### Calculated formation energy and density of crystals of space group F222

This section records the formation energy and density calculated for 8 crystals of space group F222. All values came from PBE calculations carried out in VASP 6.6.1. These calculations did not show whether all of the crystals could actually be made, and some of them existed only on paper.

```
crystal	formation energy (eV/atom)	density (g/cm³)
Cd2AuPtPb2	-0.11	12.104
Cd2AgAuPb2	-0.03	10.615
HfSiGe	-0.46	9.069
TiTaSi2Ge2	-0.39	7.761
TiWSi4	-0.43	6.854
ZrTiSi2Ge2	-0.47	5.750
HfSiO4	-3.05	3.955
Na4VAlO6	-2.10	3.469
```

The table showed a tendency for the density to be higher in crystals where the formation energy was higher. One exception was Cd2AgAuPb2, whose formation energy of -0.03 eV/atom was higher than the -0.11 eV/atom of Cd2AuPtPb2, while its density, 10.615 g/cm³, was lower than that of Cd2AuPtPb2, 12.104 g/cm³. No crystal in the table exceeded Cd2AgAuPb2 in formation energy (-0.03 eV/atom), and none fell below HfSiO4 (-3.05 eV/atom).